# On the formation energy, volume per atom and maximum atomic spin moment of crystals of three elements

The following table contains the formation energy, volume per atom and maximum atomic spin moment of 9 crystals of three elements. These values were obtained by calculation with LDA, run in the unnamed code.

```
crystal            formation energy (eV/atom)  volume per atom (Å³)  max. spin moment of an atom (μB)
TiGaO3 (R3c)                           -2.596                 9.876                             0.645
MnNi6O8 (Fm-3m)                        -0.975                 8.646                             2.159
MnNiS2 (Imma)                          -0.412                13.016                             3.040
FeNiS2 (Fd-3m)                         -0.334                12.575                             2.343
Co7Si2Ge2 (P3m1)                       -0.310                11.093                             0.487
MnNiGe (P6_3/mmc)                      -0.213                11.504                             2.312
MnCoGe (P6_3/mmc)                      -0.197                11.281                             2.206
FeCu3Se4 (P-43m)                       -0.181                19.075                             2.499
Mn2CoPd (Pmmm)                          0.330                11.647                             2.168
```

On the whole, where the volume per atom was larger, the maximum atomic spin moment was larger too. This tendency did not hold for Co7Si2Ge2 and MnNi6O8. Although Co7Si2Ge2 had the larger volume per atom (11.093 Å³ against 8.646 Å³), its maximum atomic spin moment of 0.487 μB was smaller than the 2.159 μB of MnNi6O8. With almost the same volume per atom (11.093 Å³ against 11.281 Å³), Co7Si2Ge2 and MnCoGe still differed markedly in maximum atomic spin moment (0.487 μB against 2.206 μB). Of the crystals in the table, FeCu3Se4 had the largest volume per atom, at 19.075 Å³, and MnNi6O8 the smallest, at 8.646 Å³.